## Calculated elastic constant C33, Debye temperature and elastic constant C12 of crystals that contain barium

This table collects 10 crystals that contain barium together with their elastic constant C33, Debye temperature and elastic constant C12. The values come from calculations with SevenNet-0, run in SevenNet 0.13.0.

```
crystal	C33 (GPa)	elastic Debye temperature (K)	C12 (GPa)
BaSrTiRuO6 (P4/mmm)	247.1	490	112
BaHf2SnO6 (P4/mmm)	313.6	434	107
BaSbO3 (R-3)	191.2	368	102
Ba2ZrRuO6 (P4/mmm)	256.8	458	94
BaHfSnPbO6 (P4/mmm)	284.3	424	89
BaSr2Hf3O9 (P4/mmm)	324.1	483	87
Ba2LiGaO4 (P4/mmm)	114.7	328	54
BaZnNF (P4/nmm)	134.2	236	50
Ba3SeO2 (P-3m1)	87.1	229	45
Ba2NbO4 (I4/mmm)	155.0	331	30
```

- Of all the crystals in the table, BaSrTiRuO6 has the highest elastic constant C12, 112 GPa, and Ba2NbO4 has the lowest, 30 GPa.
- Crystals with a higher Debye temperature mostly have a higher elastic constant C12 as well.
- The trend is not followed by BaSr2Hf3O9 and BaSbO3. The Debye temperature of BaSr2Hf3O9 is higher (483 K, against 368 K for BaSbO3), while the elastic constant C12 of BaSr2Hf3O9, at 87 GPa, is lower than the 102 GPa of BaSbO3.